Films that contain nitrogen: minimum direct gap, electron affinity and ionisation energy

For 13 films that contain nitrogen, the minimum direct gap, electron affinity and ionisation energy were calculated with PBE0@PBE in GPAW, and the results are collected below. All structures had been relaxed with PBE before the properties were calculated with a different method.

| crystal | crystal structure | film | minimum direct gap (eV) | electron affinity (eV) | ionisation energy (eV) |
|---|---|---|---|---|---|
| InN(11-20) | – | 7 Å, In at the surface | 1.78 | 4.662 | 6.33 |
| Ge3N4(0001) | – | 8 Å, N at the surface | 2.58 | 4.572 | 7.15 |
| AlGa2P2N(100) | Imm2 | 7.3 Å | 1.92 | 4.083 | 6.00 |
| InAlN2(110) | I-42d | 5.0 Å | 2.48 | 3.854 | 6.26 |
| ZnSiN2(11-20) | P3m1 | 4.6 Å | 3.24 | 3.732 | 6.97 |
| Ta3N5(001) | Cmcm | 5.2 Å | 2.59 | 3.710 | 6.22 |
| GaInN2(110) | I-42d | 3.4 Å | 3.35 | 3.672 | 6.73 |
| HfAlN2F(11-20) | P-6m2 | 6.6 Å | 1.93 | 3.479 | 5.41 |
| GeSnN2(010) | Ima2 | 3.9 Å | 2.88 | 3.232 | 5.84 |
| Al2GaB3P3N3(10-10) | P31m | 9.6 Å | 3.05 | 2.857 | 5.90 |
| AlN(10-10) | wurtzite | 8.1 Å | 4.54 | 2.460 | 6.92 |
| Li2SnN2(10-11) | P-3m1 | 7.6 Å | 2.86 | 2.235 | 4.88 |
| AlBN2(11-20) | P3m1 | 7.1 Å | 4.05 | 2.166 | 6.18 |

Of the crystals in the table, AlN(10-10) has the largest minimum direct gap, at 4.54 eV, while InN(11-20) has the smallest, at 1.78 eV. On the whole, the electron affinity is smaller where the minimum direct gap is larger, although the rule is not strict. One exception is GaInN2(110), which has a larger minimum direct gap than Li2SnN2(10-11) (3.35 eV against 2.86 eV) but a larger electron affinity (3.672 eV against 2.235 eV). ZnSiN2(11-20) and HfAlN2F(11-20) likewise break the trend: ZnSiN2(11-20) has the larger minimum direct gap (3.24 eV against 1.93 eV), yet its electron affinity of 3.732 eV is larger than the 3.479 eV found for HfAlN2F(11-20).